# Maximum atomic spin moment and maximum gap near the Fermi level computed for point defects in crystals that contain aluminium

The table lists the maximum atomic spin moment and maximum gap near the Fermi level of 9 point defects in crystals that contain aluminium, calculated with r2SCAN+D3(BJ) in GPAW. The geometries used here come from earlier relaxations with PBE.

```
crystal      crystal structure                                       defect  max. spin moment of an atom (μB)  max. gap near the Fermi level (eV)
Al2GaIn3N6                P3m1                   Si-doped, cell of 36 atoms                              0.20                                0.33
Al3GaAs2P2                Pmm2  As vacancy (next to 4 Al), cell of 31 atoms                              0.07                                0.42
Ga3AlAs4                    Cm   Ga vacancy (site 1 of 3), cell of 31 atoms                              0.18                                0.64
Al4GaP5                    R3m   Al vacancy (site 3 of 4), cell of 29 atoms                              0.26                                1.06
Al4Ga4As3P5                 Cm   Ga vacancy (site 1 of 4), cell of 31 atoms                              0.20                                1.24
GaAlN2                     R3m                   Pb-doped, cell of 28 atoms                              0.11                                1.53
Al5GaN6                   P31m                                      16.7% C                              0.19                                3.05
Zn2Al3GaO8                R-3m          Zn-on-Al antisite, cell of 28 atoms                              0.12                                3.28
AlGaO3                     R3c                 Al vacancy, cell of 39 atoms                              0.33                                3.69
```

No clear trend links the maximum atomic spin moment to the maximum gap near the Fermi level across these crystals. Of all entries, the Al vacancy in AlGaO3 has the largest maximum gap near the Fermi level (3.69 eV) and Si-doped Al2GaIn3N6 the smallest maximum gap near the Fermi level (0.33 eV). The mean maximum gap near the Fermi level is 0.77 eV among the 3 crystals that contain arsenic and 2.16 eV among the rest.